**Table of density and mean nearest-neighbour distance for crystals of three elements**

The calculations used MACE-MPA-0+D3(BJ) as implemented in MACE 0.3.16. They were carried out for 9 crystals of three elements. The table gives the resulting density and mean nearest-neighbour distance. The column of mean atomic mass was not calculated. It is derived from each formula.

```
crystal          structure  density (g/cm³)  mean nearest-neighbour distance (Å)  mean atomic mass (u)
Cs3BiCl6             Fm-3m              3.3                               3.0474                 82.04
MgTiN2                Pnma              3.7                               1.9690                 25.05
CsCaF3    cubic perovskite              4.0                               2.4686                 46.00
Al2GaN3             P6_3mc              4.3                               1.9023                 27.62
Ge3Sb2O9            P6_3/m              4.7                               1.7941                 43.24
GaTlS2                P3m1              5.7                               2.4849                 84.56
Zr3Ge3N8              Imm2              5.9                               1.9624                 43.12
Mo2Se3S             Pmn2_1              6.5                               2.4708                 76.81
LaLuO3                Pnma              8.4                               2.2235                 72.38
```

Cs3BiCl6 has the largest mean nearest-neighbour distance of the table, 3.0474 Å. Ge3Sb2O9 has the smallest, 1.7941 Å. The table shows a tendency. A higher mean atomic mass usually comes with a larger mean nearest-neighbour distance. Ge3Sb2O9 and MgTiN2 go against this tendency. Ge3Sb2O9 has the higher mean atomic mass, 43.24 u against 25.05 u. Yet its mean nearest-neighbour distance is smaller, 1.7941 Å against 1.9690 Å.